Listed below are 13 crystals with the cubic perovskite structure with their elastic constant C44 and electronic permittivity, each worked out in Quantum ESPRESSO with PBEsol.

```
crystal  C44 (GPa)  electronic relative permittivity
NaZnF3          24                               2.3
KCdF3           13                               2.4
CsCaF3          23                               2.4
KZnF3           33                               2.4
CsZnF3          43                               2.8
CsCaH3          20                               3.7
SrHfO3          82                               4.4
CaZrO3          63                               4.7
BaZrO3          87                               4.9
BaSnO3          95                               5.0
KTaO3          101                               5.5
CaTiO3          98                               6.3
BaTiO3         127                               6.7
```

Looking down the elastic constant C44 column, the largest value belongs to BaTiO3 (127 GPa) and the smallest to KCdF3 (13 GPa). A higher electronic permittivity mostly goes with a higher elastic constant C44 here, although the trend is not strict. CsCaH3 goes against this: its electronic permittivity is higher than that of KZnF3 (3.7 against 2.4), yet its elastic constant C44 is lower (20 GPa against 33 GPa). KCdF3 is a further exception. Its electronic permittivity is higher than that of NaZnF3 (2.4 against 2.3), yet its elastic constant C44 is lower than that of NaZnF3 (13 GPa against 24 GPa). The 7 crystals that contain oxygen have a mean elastic constant C44 of 93 GPa. The others average 26 GPa.